What follows is a table of 8 sheets that contain chlorine. For each, the electron affinity and minimum direct gap come from calculations with r2SCAN+D3(BJ), carried out in VASP.

| crystal | form | electron affinity (eV) | minimum direct gap (eV) |
|---|---|---|---|
| BeCl2 | 2 layers | 1.437 | 6.962 |
| AlCl3 | 4 layers | 2.167 | 6.039 |
| YCl3 | single layer | 3.159 | 5.587 |
| CdCl2 | parallel, Cl over Cl | 3.837 | 4.511 |
| ScAlCl6 | single layer | 4.012 | 4.381 |
| GaTeCl | single layer | 4.110 | 2.890 |
| ScCl3 | 3 layers | 4.222 | 4.320 |
| ZnGeCl6 | single layer | 4.911 | 3.122 |

No crystal here exceeds ZnGeCl6 in electron affinity, which reaches 4.911 eV, and none falls below BeCl2, at 1.437 eV. Crystals with a larger electron affinity tend to have a smaller minimum direct gap. The tendency does not hold everywhere. Compared with GaTeCl, ScCl3 has a larger electron affinity (4.222 eV against 4.110 eV) but a larger minimum direct gap (4.320 eV against 2.890 eV).